For 6 films that contain strontium, we calculated the ionisation energy, surface energy and electron affinity with r2SCAN+D4 in the unnamed code, and the results are collected in the table below.

| crystal | crystal structure | film | ionisation energy (eV) | surface energy (J/m²) | electron affinity (eV) |
|---|---|---|---|---|---|
| SrCu2O3(100) | Pmmn | 4.0 Å | 4.5 | 1.2 | 4.37 |
| Sr3SiO(001) | Pnma | 3.5 Å | 2.5 | 0.8 | 2.24 |
| SrZnO2(010) | Pnma | 6.6 Å | 5.0 | 1.2 | 2.94 |
| Ba2Sr2P2O(100) | I4/mmm | 4.8 Å | 2.3 | 0.6 | 1.35 |
| Sr2NF(001) | Fd-3m | 7.9 Å | 2.5 | 0.6 | 1.40 |
| Sr3Al2O6(101) | I4/mmm | 3.7 Å | 5.1 | 1.1 | 1.83 |

A higher surface energy is, for most entries, accompanied by a larger electron affinity. For Sr3Al2O6(101) and Sr3SiO(001), the trend does not hold: the surface energy is 1.1 J/m² for Sr3Al2O6(101) and 0.8 J/m² for Sr3SiO(001), whereas the electron affinity is 1.83 eV and 2.24 eV, respectively, so the electron affinity of Sr3Al2O6(101) is smaller.